The table below lists the shear modulus and formation energy of 12 crystals that contain phosphorus, all calculated with PBE+D3 in CP2K.

| crystal | structure | shear modulus (GPa) | formation energy (eV/atom) |
|---|---|---|---|
| NaLaPI | P4/mmm | 27.4 | −1.385 |
| Bi4PBrO4 | C2/m | 32.6 | −0.772 |
| Al2PN | R3m | 57.7 | −0.755 |
| Bi4PIO4 | C2/m | 32.1 | −0.715 |
| Ba2Ag2BiP | P-6m2 | 21.6 | −0.664 |
| Al3AsP2 | P3m1 | 46.0 | −0.616 |
| Al3As2P | P3m1 | 43.3 | −0.537 |
| AlGa2As2P | I-4m2 | 44.1 | −0.437 |
| Al4Sb2AsP | Pm | 36.6 | −0.343 |
| Ga3In2As4P | R3m | 33.8 | −0.306 |
| In2BP3 | I-4m2 | 39.1 | 0.016 |
| P2Se3 | R-3m | 24.9 | 0.019 |

No clear connection between the formation energy and the shear modulus can be read from these values. The formation energy ranges from −1.385 eV/atom for NaLaPI up to 0.019 eV/atom for P2Se3.